# Calculated elastic constant C11 and Fermi velocity of crystals that contain zinc

The table below gives calculated elastic constant C11 and Fermi velocity for 11 crystals that contain zinc, obtained with WC as implemented in SIESTA. Unlike the other columns, the mean atomic mass comes straight from the composition and involves no calculation of the crystal.

| crystal | structure | mean atomic mass (u) | C11 (GPa) | mean Fermi velocity (×10⁵ m/s) |
|---|---|---|---|---|
| TiZn3 | Cu3Au type | 61 | 156 | 3.7 |
| VZn3 | Cu3Au type | 62 | 212 | 3.8 |
| MnZn3 | Cu3Au type | 63 | 180 | 5.1 |
| NbZn3 | Cu3Au type | 72 | 223 | 5.6 |
| ZrZnCu2 | Heusler | 71 | 198 | 5.6 |
| HfZnCu2 | Heusler | 93 | 194 | 6.2 |
| Li2Zn | P6/mmm | 26 | 73 | 8.5 |
| Zn2Ge | antifluorite | 68 | 85 | 10.6 |
| Zn2Pb | antifluorite | 113 | 36 | 10.8 |
| Zn2Sn | antifluorite | 83 | 46 | 11.4 |
| ZnAg3 | Cu3Au type | 97 | 140 | 12.2 |

Sorting the table by elastic constant C11 shows that the Fermi velocity is mostly lower where the elastic constant C11 is higher, though not in every case. NbZn3 and TiZn3 go against this tendency. The elastic constant C11 of NbZn3 is higher (223 GPa compared with 156 GPa), but its Fermi velocity, at 5.6 ×10⁵ m/s, is higher than the 3.7 ×10⁵ m/s of TiZn3. Along Zn2Ge 85 GPa, Zn2Sn 46 GPa, Zn2Pb 36 GPa, where one element is swapped for its heavier group neighbour at each step, the elastic constant C11 falls steadily.